### Distance to the site's neighbours and change in volume per atom of point defects in crystals that contain silicon: calculated values

This exercise uses calculated data for 13 point defects in crystals that contain silicon. The table gives distance to the site's neighbours and change in volume per atom, obtained with PET-OMat-S in UPET.

| crystal | crystal structure | defect | mean distance to neighbours (Å) | change in volume (%) |
|---|---|---|---|---|
| Mn3Fe3Si2 | R3m | 16.7% Cr | 2.408 | -0.2 |
| Si7C | Amm2 | P-doped, cell of 32 atoms | 2.410 | 3.2 |
| Co3Si | P6_3/mmc | As-doped, cell of 24 atoms | 2.495 | 0.8 |
| La3AgSiS7 | P6_3 | 7.14% P | 2.177 | 0.3 |
| Ta2Si | I4/mcm | Au-doped, cell of 24 atoms | 2.696 | 1.9 |
| Si5Ge | Imm2 | Mg-doped, cell of 30 atoms | 2.572 | 1.9 |
| Si4Ge7Sn | P3m1 | B-doped, cell of 36 atoms | 2.208 | -2.4 |
| SiGe | zinc blende | 6.25% C | 2.011 | -4.5 |
| Si11Ge | Cm | Ga-doped, cell of 36 atoms | 2.401 | 0.8 |
| Ni3PtSiGe | P3m1 | 16.7% Pd | 2.571 | -0.5 |
| SiC | zinc blende | 3.7% N | 1.921 | -0.5 |
| Co3RuSi4 | R3 | 25% Bi | 2.881 | 20.0 |
| PdPtSi | I-4m2 | Co-doped, cell of 24 atoms | 2.374 | -1.4 |

Of all the crystals, Co3RuSi4 with 25% Bi has the largest distance to the site's neighbours, with 2.881 Å. At the other end stands SiC with 3.7% N, with 1.921 Å. A tendency appears when we sort by the change in volume per atom. As the change in volume per atom becomes larger, the distance to the site's neighbours mostly becomes larger. Ga-doped Si11Ge and Ni3PtSiGe with 16.7% Pd run against this tendency. Although Ga-doped Si11Ge has the larger change in volume per atom (0.8 %, compared with -0.5 % for Ni3PtSiGe with 16.7% Pd), its distance to the site's neighbours of 2.401 Å is smaller than the 2.571 Å of Ni3PtSiGe with 16.7% Pd.